This table contains calculated formation energy and Debye temperature for 12 crystals that contain gold. Method: PET-OMAD-S. Program: UPET 0.3.1.

| crystal | formation energy (eV/atom) | elastic Debye temperature (K) |
|---|---|---|
| ScAuTeS (Pmm2) | -0.909 | 234 |
| Mg2AlGaAu4 (P-6m2) | -0.485 | 243 |
| Hf2Au (I4/mmm) | -0.451 | 205 |
| CsAu3Se2 (P-3m1) | -0.387 | 87 |
| CuAgAu4Sn6 (R3) | -0.143 | 177 |
| CuAu3Sn2Sb2 (P2) | -0.097 | 176 |
| Cu6AuPd (Fm-3m) | -0.077 | 319 |
| Cd4AgAu3Sb4 (P-43m) | -0.076 | 133 |
| Cu3Au (Cu3Au type) | -0.047 | 281 |
| In3Ag12Au (Pmmm) | -0.047 | 211 |
| InAg6Au (P4/mmm) | -0.044 | 226 |
| InAg3Au (R3m) | 0.020 | 205 |

The data give no consistent trend of formation energy with Debye temperature. ScAuTeS has the lowest formation energy in the table, at -0.909 eV/atom. The highest formation energy, 0.020 eV/atom, is found for InAg3Au. Averaged over the 5 crystals that contain silver, the formation energy is -0.058 eV/atom. Over the others it is -0.350 eV/atom.